A comparison of elastic constant C11, Young's modulus and Poisson's ratio in crystals that contain gadolinium

This table reports calculated elastic constant C11, Young's modulus and Poisson's ratio for 11 crystals that contain gadolinium. All values come from PET-OMat-S calculations performed in UPET 0.3.1.

| crystal | C11 (GPa) | Young's modulus (GPa) | Poisson's ratio |
|---|---|---|---|
| GdMg2Pt9 (R-3m) | 252.7 | 74 | 0.43 |
| Gd3AlGe (Pm-3m) | 171.6 | 123 | 0.13 |
| GdNiSi (P4/nmm) | 155.3 | 116 | 0.28 |
| GdYP2 (R-3m) | 143.7 | 126 | 0.23 |
| GdYAs2 (R-3m) | 125.1 | 109 | 0.24 |
| GdAgPb (P6_3/mmc) | 113.9 | 75 | 0.28 |
| GdMgFe4 (F-43m) | 110.5 | 112 | 0.18 |
| GdYPt2Sn2 (R3m) | 110.4 | 50 | 0.41 |
| GdYSb2 (R-3m) | 93.6 | 77 | 0.27 |
| GdYBi2 (R-3m) | 83.5 | 66 | 0.28 |
| GdTl3 (Cu3Au type) | 64.4 | 56 | 0.29 |

The data suggest an inverse tendency: where the Poisson's ratio is higher, the Young's modulus is usually lower. One departure from the trend concerns GdMg2Pt9 and GdTl3. With 0.43 against 0.29, GdMg2Pt9 has the higher Poisson's ratio, but its Young's modulus (74 GPa) is higher than that of GdTl3 (56 GPa). A steady rise in Poisson's ratio is seen when one element is exchanged for the one below it in its group: GdYP2 0.23, GdYAs2 0.24, GdYSb2 0.27, GdYBi2 0.28. With a Poisson's ratio of 0.43, GdMg2Pt9 stands at the top of the set. Gd3AlGe stands at the bottom, with 0.13.